I ran r2SCAN+rVV10 calculations in the unnamed plane-wave code for 17 point defects in crystals that contain selenium, and the table gives the distance to the site's neighbours and change in volume per atom that came out of them.

| crystal | crystal structure | defect | mean distance to neighbours (Å) | change in volume (%) |
|---|---|---|---|---|
| Ag3SeNO3 | R3c | I-doped, cell of 32 atoms | 1.9253 | 2.1 |
| Bi2SeO2 | I4/mmm | Ta-doped, cell of 25 atoms | 1.9401 | 3.9 |
| WMoTe2Se2 | P3m1 | S-doped, cell of 36 atoms | 2.4215 | -0.5 |
| GaCuSe2 | I-42d | Mo-doped, cell of 32 atoms | 2.4283 | 2.0 |
| InSe | P6_3/mmc | 25% Re | 2.4328 | -10.4 |
| Se | P3_121 | 5.56% Ge | 2.4849 | -5.4 |
| ZnSe | wurtzite | Pt-doped, cell of 36 atoms | 2.4931 | 0.2 |
| WSe2 | P6_3/mmc | As-doped, cell of 24 atoms | 2.5173 | -0.8 |
| Ga2Se3 | I4_1md | Cl-doped, cell of 40 atoms | 2.5386 | -0.2 |
| Hf3WSe8 | Pmm2 | As-doped, cell of 24 atoms | 2.6195 | -1.3 |
| PbSe | rock salt | Mo-doped, cell of 32 atoms | 2.7217 | -1.7 |
| CdAg2SnSeS3 | Cm | 16.7% Cl | 2.7705 | 2.1 |
| Pb4SeS3 | Cmmm | 12.5% Al, +1.5% biaxial strain in the (001) plane | 2.7736 | -1.3 |
| TiSe2 | CdI2 type | Pb-doped, cell of 27 atoms | 2.7810 | 3.7 |
| Pb3TeSeS | P3m1 | Al-doped, cell of 24 atoms | 2.8216 | -1.5 |
| GaTlSeS | P-6m2 | 12.5% Pb | 2.9434 | 2.2 |
| Pb6Te2Se3S | P3m1 | Li-doped, cell of 36 atoms | 2.9743 | -2.0 |

I find the largest change in volume per atom for Ta-doped Bi2SeO2, 3.9 %, and the smallest for InSe with 25% Re, -10.4 %. In this table I see no clear relation between the change in volume per atom and the distance to the site's neighbours.